### Crystals of three elements and their calculated maximum zone-centre phonon frequency without LO shift, product of resistivity and mean free path, elastic constant C44 and basal-plane Drude plasma energy

Each row is one of 8 crystals of three elements, and the columns give the maximum zone-centre phonon frequency without LO shift, product of resistivity and mean free path, elastic constant C44 and basal-plane Drude plasma energy. The numbers are calculated, using PBEsol as implemented in the unnamed plane-wave code.

| crystal | structure | max. phonon at Γ, no LO shift (cm⁻¹) | resistivity × mean free path (×10⁻¹⁶ Ω m²) | C44 (GPa) | basal-plane Drude plasma energy (eV) |
|---|---|---|---|---|---|
| TiMoSi | P3m1 | 421.1 | 14.458 | 49 | 3.8 |
| TiVSi | P4/nmm | 438.9 | 11.419 | 80 | 4.3 |
| AlCuIr2 | P3m1 | 344.6 | 9.829 | 92 | 5.3 |
| TiTa3Ru2 | P4/mmm | 281.2 | 14.376 | 98 | 4.1 |
| Nb3AlCu2 | P4/mmm | 316.3 | 9.917 | 116 | 6.2 |
| Al2Ni3Cu | P4/mmm | 360.1 | 8.272 | 128 | 6.2 |
| Zr3C2N | P-3m1 | 627.8 | 15.502 | 192 | 5.6 |
| PtWMo2 | P4/mmm | 233.7 | 5.686 | 193 | 7.6 |

The elastic constant C44 is highest for PtWMo2 (193 GPa) and lowest for TiMoSi (49 GPa). Roughly speaking, the crystals that have the higher basal-plane Drude plasma energy are also the ones with the higher elastic constant C44, though there are exceptions.

Not every pair fits. For Nb3AlCu2 the basal-plane Drude plasma energy is 6.2 eV and for Zr3C2N it is 5.6 eV, so Nb3AlCu2 is ahead there. Its elastic constant C44, however, is lower: 116 GPa for Nb3AlCu2, 192 GPa for Zr3C2N. If we split the table, the 3 crystals that contain titanium average 76 GPa in elastic constant C44, and the others average 144 GPa.